### Comparison of crystals of two elements by minimum direct gaps

We calculate minimum direct gaps for 8 crystals of two elements with HSE06@PBE, using GPAW, and list them below. All structures were relaxed with PBEsol before these calculations. The atomic mass column needs no calculation. Each value derives from the formula.

```
crystal   structure  minimum direct gap (eV)  mean atomic mass (u)
SiO2     P2_12_12_1                     7.41                    20
HfO2           Pbca                     5.79                    70
CdS       rock salt                     2.88                    72
TlCl      CsCl type                     2.58                   120
Ga2O3          R-3c                     4.60                    37
SiSn          P-6m2                     0.76                    73
Li3Bi         Fm-3m                     1.72                    57
CaC2         I4/mmm                     3.64                    21
```

- As a rule, where the mean atomic mass is higher, the minimum direct gap is smaller.
- Compare HfO2 with CaC2: the mean atomic mass of HfO2 is higher at 70 u (against 21 u), but its minimum direct gap of 5.79 eV is larger than the 3.64 eV of CaC2.
- Of all entries, SiSn shows the smallest minimum direct gap, 0.76 eV, and SiO2 the largest minimum direct gap, 7.41 eV.
- Crystals that contain oxygen (3 in the table) average 5.93 eV in minimum direct gap, against 2.32 eV for the others.